### Crystals that contain nickel: Fermi velocities

The Fermi velocities of 8 crystals that contain nickel were obtained from LDA calculations run in Quantum ESPRESSO 7.5, and the results are tabulated here. Before these calculations, all structures had been relaxed with PBE. The mean atomic mass was obtained from the formula of each crystal, not from the calculations.

```
crystal   structure  mean Fermi velocity (×10⁵ m/s)  mean atomic mass (u)
NiSi2      fluorite                             7.0                    38
MnAl2Ni      P4/mmm                             4.0                    42
MnZnNi2        Pmmm                             4.2                    59
Ni3Pd          Pmmm                             2.1                    71
Co2NiPd        Pmmm                             2.6                    71
NiCuRh         P3m1                             2.8                    75
NiCuAgSn      F-43m                             7.9                    87
NiPt      CsCl type                             3.1                   127
```

The Fermi velocity ranged from 2.1 ×10⁵ m/s for Ni3Pd to 7.9 ×10⁵ m/s for NiCuAgSn. The Fermi velocity and the mean atomic mass appeared unrelated across the table.